Calculated values, r2SCAN in VASP: elastic constant C12, band gap, Young's modulus and transverse speed of sound for 17 crystals of space group I-4m2, one row per crystal.

```
crystal,C12 (GPa),band gap (eV),Young's modulus (GPa),transverse speed of sound (km/s)
Cd2HgTe3,22.9,0.53,38,1.5
In2CuBiSe2,28.0,0.00,49,1.7
Mg3Hg2Se5,30.4,0.97,43,1.7
AlIn4Sb5,19.9,0.36,62,2.1
In3SbAs2,24.2,0.00,65,2.1
Be2Cd3Se4S,32.6,1.50,62,2.1
Al2AgAsSe2,28.9,1.41,63,2.3
In3As2N,40.4,0.00,82,2.3
Mg4CdSe3S2,31.7,2.65,49,2.3
Al4GaSb2As3,25.4,1.05,100,3.1
AlGa2As3,25.2,1.36,115,3.1
Ga2InP3,31.9,1.61,117,3.3
AlIn2N3,62.9,0.87,190,3.5
Al3As2N,50.7,0.66,143,3.8
Si2Ge,25.5,0.74,159,4.4
AlGa2N3,55.5,2.90,295,4.7
GaB2PN2,33.9,1.20,404,6.3
```

GaB2PN2 has the highest transverse speed of sound in the table (6.3 km/s), and Cd2HgTe3 has the lowest transverse speed of sound (1.5 km/s). As a rough rule, a higher Young's modulus comes with a higher transverse speed of sound in these crystals. One exception is In3SbAs2: its Young's modulus is higher than that of Mg4CdSe3S2 (65 GPa against 49 GPa), yet its transverse speed of sound is lower (2.1 km/s against 2.3 km/s).